The table below lists the densities of states near the Fermi level of 7 crystals that contain copper, as calculated with AM05 in SIESTA. A prior relaxation with PBEsol provided the crystal structures on which these calculations are based. While the other values are calculated, the mean atomic mass is simply obtained from the chemical formula.

```
crystal     structure  mean atomic mass (u)  DOS within 0.2 eV of the Fermi level (states/eV per atom)
CuAgAuBi         P3m1                 144.3                                                        0.4
CuHg4As3        P-6m2                 136.3                                                        0.4
CoCuW2         P4/mmm                 122.5                                                        0.9
In2CuAu         P-3m1                 122.5                                                        0.4
Ba2CuMoSe6       I4/m                  90.8                                                        0.5
Ni2Cu3           R-3m                  61.6                                                        0.7
CoCu             C2/m                  61.2                                                        0.8
```

The two properties tend to move in opposite directions: where the mean atomic mass is higher, the density of states near the Fermi level is usually lower. The tendency does not hold for CoCuW2 and Ni2Cu3. Here the crystal with the higher mean atomic mass is CoCuW2 (122.5 u against 61.6 u), but the density of states near the Fermi level of CoCuW2 (0.9 states/eV per atom) is higher than that of Ni2Cu3 (0.7 states/eV per atom).